Each row is one of 17 point defects in crystals that contain germanium, and the columns give its change in volume per atom, maximum gap near the Fermi level and distance to the site's neighbours as calculated with PBEsol using VASP.

| crystal | crystal structure | defect | change in volume (%) | max. gap near the Fermi level (eV) | mean distance to neighbours (Å) |
|---|---|---|---|---|---|
| In2SiGeO7 | Cm | 25% Mg | -1.37 | 2.73 | 2.119 |
| SiGeO4 | P2_1/c | 25% In | 7.55 | 2.35 | 2.060 |
| Ge3N4 | P6_3/m | 8.33% Al | 0.35 | 2.19 | 1.851 |
| Si7Ge5N16 | P1 | Sb-doped, cell of 28 atoms | 3.06 | 1.89 | 2.064 |
| SiGe5N8 | Pm | 10% Ce | 4.42 | 1.37 | 2.118 |
| Zr3GeO8 | I-42m | V-doped, cell of 24 atoms | -3.17 | 1.12 | 2.108 |
| Be2SiGeP4 | I-4 | S-doped, cell of 32 atoms | -0.23 | 0.62 | 2.265 |
| GeSnO4 | Cmmm | Bi-doped, cell of 24 atoms | 6.75 | 0.52 | 2.169 |
| Si5Ge | Imm2 | 4% As | 0.01 | 0.48 | 2.427 |
| PtGeO3 | Cc | 25% Ga | -0.61 | 0.46 | 2.011 |
| Si2GeN4 | Imma | Se-doped, cell of 28 atoms | 6.56 | 0.46 | 2.299 |
| Si2Ge | Cm | Sn-doped, cell of 36 atoms | 1.27 | 0.42 | 2.551 |
| Si7Ge | R3m | P-doped, cell of 32 atoms | -1.15 | 0.33 | 2.344 |
| Ge4SnTe5 | Cm | Bi-doped, cell of 30 atoms | -0.26 | 0.27 | 2.957 |
| Si5Ge2 | R3m | As-doped, cell of 42 atoms | 0.28 | 0.25 | 2.440 |
| Si3Ge4Sn | Pmm2 | Al-doped, cell of 32 atoms | 0.61 | 0.23 | 2.451 |
| GeSeS | Cc | 25% Sb | -3.11 | 0.21 | 2.714 |

As a rule, the larger the distance to the site's neighbours, the smaller the maximum gap near the Fermi level, though not without exceptions. PtGeO3 with 25% Ga and In2SiGeO7 with 25% Mg break the rule: In2SiGeO7 with 25% Mg has a larger distance to the site's neighbours (2.119 Å against 2.011 Å) and still a larger maximum gap near the Fermi level (2.73 eV against 0.46 eV). With 2.119 Å and 2.108 Å, In2SiGeO7 with 25% Mg and V-doped Zr3GeO8 are close in distance to the site's neighbours, yet their maximum gap near the Fermi level is quite different, 2.73 eV and 1.12 eV.